Maximum zone-centre phonon frequency without LO shift, lattice parameter b and minimum optical phonon frequency across crystals of space group C2/m that contain selenium

For 11 crystals of space group C2/m that contain selenium we calculated the maximum zone-centre phonon frequency without LO shift, lattice parameter b and minimum optical phonon frequency with SevenNet-0+D3(BJ) in SevenNet, and the results are gathered in the table below.

```json
[
  {"crystal": "Bi2Sb2Te5Se", "max. phonon at Γ, no LO shift (cm⁻¹)": 161.80, "b (Å)": 4.2689, "min. optical phonon at Γ (cm⁻¹)": 30},
  {"crystal": "BiSbTeSe2", "max. phonon at Γ, no LO shift (cm⁻¹)": 173.57, "b (Å)": 4.1732, "min. optical phonon at Γ (cm⁻¹)": 30},
  {"crystal": "Na2CeYSe4", "max. phonon at Γ, no LO shift (cm⁻¹)": 183.93, "b (Å)": 4.1609, "min. optical phonon at Γ (cm⁻¹)": 62},
  {"crystal": "GeSn2Se6", "max. phonon at Γ, no LO shift (cm⁻¹)": 209.33, "b (Å)": 3.7596, "min. optical phonon at Γ (cm⁻¹)": 36},
  {"crystal": "InSe", "max. phonon at Γ, no LO shift (cm⁻¹)": 219.06, "b (Å)": 4.1910, "min. optical phonon at Γ (cm⁻¹)": 32},
  {"crystal": "Bi4Se3S3", "max. phonon at Γ, no LO shift (cm⁻¹)": 225.31, "b (Å)": 4.0901, "min. optical phonon at Γ (cm⁻¹)": 32},
  {"crystal": "Sn2Se3S", "max. phonon at Γ, no LO shift (cm⁻¹)": 259.27, "b (Å)": 3.8054, "min. optical phonon at Γ (cm⁻¹)": 23},
  {"crystal": "Sn3Se2S4", "max. phonon at Γ, no LO shift (cm⁻¹)": 277.06, "b (Å)": 3.7199, "min. optical phonon at Γ (cm⁻¹)": 34},
  {"crystal": "GaSe", "max. phonon at Γ, no LO shift (cm⁻¹)": 287.54, "b (Å)": 3.7780, "min. optical phonon at Γ (cm⁻¹)": 72},
  {"crystal": "PtSnSe2S2", "max. phonon at Γ, no LO shift (cm⁻¹)": 296.46, "b (Å)": 3.6928, "min. optical phonon at Γ (cm⁻¹)": 53},
  {"crystal": "AlSe", "max. phonon at Γ, no LO shift (cm⁻¹)": 442.63, "b (Å)": 3.7374, "min. optical phonon at Γ (cm⁻¹)": 92}
]
```

On the whole, the lattice parameter b runs against the maximum zone-centre phonon frequency without LO shift: where the maximum zone-centre phonon frequency without LO shift is higher, the lattice parameter b tends to be smaller. The tendency does not hold for InSe and Na2CeYSe4. Although the maximum zone-centre phonon frequency without LO shift of InSe is higher (219.06 cm⁻¹ against 183.93 cm⁻¹), its lattice parameter b is larger than that of Na2CeYSe4 (4.1910 Å against 4.1609 Å). The series AlSe 442.63 cm⁻¹, GaSe 287.54 cm⁻¹, InSe 219.06 cm⁻¹ replaces one element by the next heavier one in its group, and the maximum zone-centre phonon frequency without LO shift decreases each time. The 3 crystals that contain bismuth have a mean maximum zone-centre phonon frequency without LO shift of 186.89 cm⁻¹, while the others average 271.91 cm⁻¹.